## Calculated minimum direct gap, lattice parameter b and lattice parameter c across crystals of space group Pnnm

The values of minimum direct gap, lattice parameter b and lattice parameter c in the table come from LAK calculations in VASP on 8 crystals of space group Pnnm. The column for mean atomic mass follows directly from each formula and involves no calculation of the crystal.

```
crystal  minimum direct gap (eV)   b (Å)  mean atomic mass (u)  c (Å)
RuSb2                      0.717  6.8278                   115   3.28
FeAs2                      0.850  6.0812                    69   2.90
RuAs2                      1.028  6.2920                    84   3.04
RuP2                       1.206  5.9628                    54   2.93
OsAs2                      1.231  6.2633                   113   3.08
CdCl2                      3.594  6.4081                    61   3.97
ZnCl2                      4.175  6.2146                    45   3.57
CaCl2                      6.160  6.4802                    37   4.14
```

Where the lattice parameter b is larger, the lattice parameter c is usually larger too. One exception involves RuSb2 and CdCl2. The lattice parameter b of RuSb2 is larger (6.8278 Å against 6.4081 Å), but its lattice parameter c is smaller (3.28 Å against 3.97 Å). RuSb2 shows the largest lattice parameter b in the table (6.8278 Å), while RuP2 shows the smallest (5.9628 Å). In RuP2 5.9628 Å, RuAs2 6.2920 Å, RuSb2 6.8278 Å, each step down the group raises the lattice parameter b.